Using PET-MAD-S 1.6 as implemented in UPET, we obtain the lattice parameter a and density of 18 crystals of space group P-42m, shown in the table.

| crystal | a (Å) | density (g/cm³) |
|---|---|---|
| Al2InBN4 | 4.3697 | 4.78 |
| ScAl2GaN4 | 4.5147 | 4.01 |
| AlGa6InN8 | 4.5453 | 5.95 |
| YTi2AlN4 | 4.6917 | 4.30 |
| Zr2HfTiO8 | 5.0678 | 6.85 |
| Si14GeC | 5.3134 | 2.64 |
| Cu2AuAsS4 | 5.4585 | 5.62 |
| In4AsPN2 | 5.4734 | 5.94 |
| Si14GePb | 5.5437 | 3.27 |
| MgZn2CdS4 | 5.5509 | 3.79 |
| Si2Ge5Sn | 5.7279 | 4.75 |
| AlGaIn2As4 | 5.8686 | 5.09 |
| Tl5CuSe8 | 5.9527 | 6.92 |
| TaNbCu6Te8 | 5.9601 | 6.57 |
| Li6WSnS8 | 6.0645 | 2.28 |
| In4SbAs2P | 6.1708 | 5.41 |
| Mg3Cd3Sb4 | 6.7036 | 4.99 |
| GeSnPb6 | 6.7245 | 7.80 |

We find no clear connection between the density and the lattice parameter a of these crystals.